### Computed maximum atomic spin moment and density of states near the Fermi level for point defects in crystals that contain cobalt

The maximum atomic spin moment and density of states near the Fermi level reported here for 12 point defects in crystals that contain cobalt are calculated values. I obtained them with LDA, as implemented in FLEUR, and list them in the table. All calculations start from structures that I relaxed previously with PBEsol.

\begin{tabular}{lrrrr}
\hline
crystal & crystal structure & defect & max. spin moment of an atom (μB) & DOS within 0.4 eV of the Fermi level (states/eV per atom) \\
\hline
YCo5 & P6/mmm & 10\% Zn & 1.361 & 1.4 \\
CoNi2Cu3 & P3m1 & 25\% Ga & 1.571 & 0.8 \\
Co7Ir3 & P3m1 & 14.3\% Ni & 1.655 & 1.2 \\
CoNiPt & P3m1 & 25\% Pd & 1.819 & 1.2 \\
FeCo4Ni & P3m1 & 6.25\% Ga, +1\% biaxial strain in the (0001) plane & 2.089 & 1.3 \\
Mn2CoNiP2 & P2\_1/m & 25\% Fe & 2.155 & 0.8 \\
Co2NiPt & P3m1 & 25\% Fe & 2.549 & 1.1 \\
FeCo3Ni3Pt & Pmm2 & 16.7\% Ir & 2.589 & 1.3 \\
Fe9Co7 & Pm-3m & 11.1\% Ru & 2.631 & 1.0 \\
Fe7Co4Ni3 & P4/mmm & 14.3\% Cu & 2.649 & 1.1 \\
Fe2Co3Pt3 & P-4m2 & 25\% Cu & 2.772 & 1.2 \\
CoNiCu & P3m1 & 25\% Mn & 2.937 & 1.2 \\
\hline
\end{tabular}

- The maximum atomic spin moment ranges from 1.361 μB for YCo5 with 10% Zn to 2.937 μB for CoNiCu with 25% Mn.
- I see no systematic connection between the density of states near the Fermi level and the maximum atomic spin moment in these data.
- Of the crystals in the table, 5 contain iron. Their maximum atomic spin moment averages 2.546 μB, against 2.007 μB for all others.